For 14 crystals that contain antimony, I calculated band gap on the k-point mesh, volume per atom and maximum atomic spin moment with PBE+U in VASP, and the table collects them. Gaps under 0.1 eV are given as zero. Keep in mind that the mean atomic mass is simply worked out from the formula.

```
crystal     structure  gap on the k-point mesh (eV)  volume per atom (Å³)  max. spin moment of an atom (μB)  mean atomic mass (u)
BaCr2Sb2O7         C2                           1.8                  18.9                              2.85                  49.7
Sr3MnSb2O9   P6_3/mmc                           1.3                  14.4                              4.56                  47.0
V2InSbO6           P1                           0.0                  12.3                              2.63                  43.4
V2RhSbO6           P1                           1.0                  11.8                              1.90                  42.3
K2Fe2Sb2O7      P-3m1                           3.4                  19.7                              4.18                  42.0
K2Mn2Sb2O7      P-3m1                           0.0                  20.1                              4.00                  41.8
V2Sb2O7          Imma                           0.3                  12.3                              2.74                  41.6
Ni4Sb2O9         P2_1                           0.0                  13.4                              1.99                  41.5
NbCrSbO6         P321                           0.4                  12.4                              3.71                  40.3
Mn3Zn2SbO8     P6_3mc                           0.0                  11.9                              4.41                  39.0
MnCo4SbO8        C2/m                           0.2                  11.5                              3.90                  38.6
Fe5SbO8            C2                           1.3                  12.1                              4.28                  37.8
Mn7SbO12           Cm                           0.0                  11.0                              4.04                  34.9
Li2V3SbO8        R-3m                           1.9                  11.4                              1.88                  29.7
```

K2Mn2Sb2O7 has the largest volume per atom here (20.1 Å³), and Mn7SbO12 the smallest (11.0 Å³). There is a tendency for mean atomic mass and volume per atom to rise together: where the mean atomic mass is higher, the volume per atom is usually larger too. An exception shows up with V2RhSbO6, whose mean atomic mass of 42.3 u is higher than that of NbCrSbO6 (40.3 u). Its volume per atom, 11.8 Å³, is nonetheless smaller than the 12.4 Å³ of NbCrSbO6. V2RhSbO6 and K2Mn2Sb2O7 have nearly the same mean atomic mass (42.3 u and 41.8 u), yet their volume per atom differs clearly, 11.8 Å³ against 20.1 Å³.